Comparing crystals of the CsCl type by Fermi velocity and lattice parameter a

Using AM05 in VASP 6.6.1, we calculated the Fermi velocity and lattice parameter a of 11 crystals of the CsCl type, and the results are collected in the table below. The mean atomic mass needs no calculation of this kind, as it follows from the formula alone.

```
crystal  mean atomic mass (u)  mean Fermi velocity (×10⁵ m/s)  a (Å)
TiAu                   122.42                             2.7   3.21
InIr                   153.52                             3.2   3.21
ZrNi                    74.96                             4.4   3.17
AuPd                   151.69                             4.7   3.16
TiPt                   121.47                             4.0   3.14
NbRu                    96.99                             3.3   3.13
MgCu                    43.93                            11.6   3.12
AlRh                    64.95                             5.7   2.97
CuRu                    82.31                             4.0   2.91
CoGe                    65.78                             2.9   2.88
GaNi                    64.21                             7.0   2.87
```

The lattice parameter a of NbRu (3.13 Å) is close to that of MgCu (3.12 Å), but the mean atomic mass is not: 96.99 u for NbRu, 43.93 u for MgCu. A larger lattice parameter a tends to go with a higher mean atomic mass in this table. The comparison of MgCu with CoGe goes against the trend. With 3.12 Å to 2.88 Å, MgCu has the larger lattice parameter a, but with 43.93 u to 65.78 u, its mean atomic mass is the lower of the two.